Computed shear modulus, density and maximum zone-centre phonon frequency without LO shift of selected crystals that contain tellurium

This table gives the shear modulus, density and maximum zone-centre phonon frequency without LO shift of 10 crystals that contain tellurium, as obtained from SevenNet-0 calculations carried out in SevenNet.

| crystal | structure | shear modulus (GPa) | density (g/cm³) | max. phonon at Γ, no LO shift (cm⁻¹) |
|---|---|---|---|---|
| Mn2HgTe2Se | P3m1 | 10.0 | 5.7 | 186.32 |
| Mg2Hg2Te3Se | Pmm2 | 11.1 | 5.6 | 236.91 |
| AlGaTe3 | C2/m | 11.0 | 5.3 | 240.20 |
| CuPTe2 | P-4m2 | 5.9 | 5.5 | 251.17 |
| LiScTe2 | R3m | 6.3 | 3.7 | 279.85 |
| Al2CdTe2Se2 | C2 | 13.5 | 4.6 | 340.77 |
| Sr6TeCN2 | P4/mmm | 22.6 | 4.3 | 403.51 |
| NbTeO | Cmmm | 21.0 | 7.0 | 524.24 |
| Be4Te3O | P-43m | 21.5 | 5.2 | 686.17 |
| WPb2TeO8 | I-4 | 18.4 | 7.5 | 848.49 |

Knowing the maximum zone-centre phonon frequency without LO shift of a crystal in this set tells one little about its density. The highest density in the table belongs to WPb2TeO8, with 7.5 g/cm³, and the lowest density to LiScTe2, with 3.7 g/cm³. The 3 crystals that contain oxygen have a mean density of 6.6 g/cm³, compared with 5.0 g/cm³ for the remaining crystals.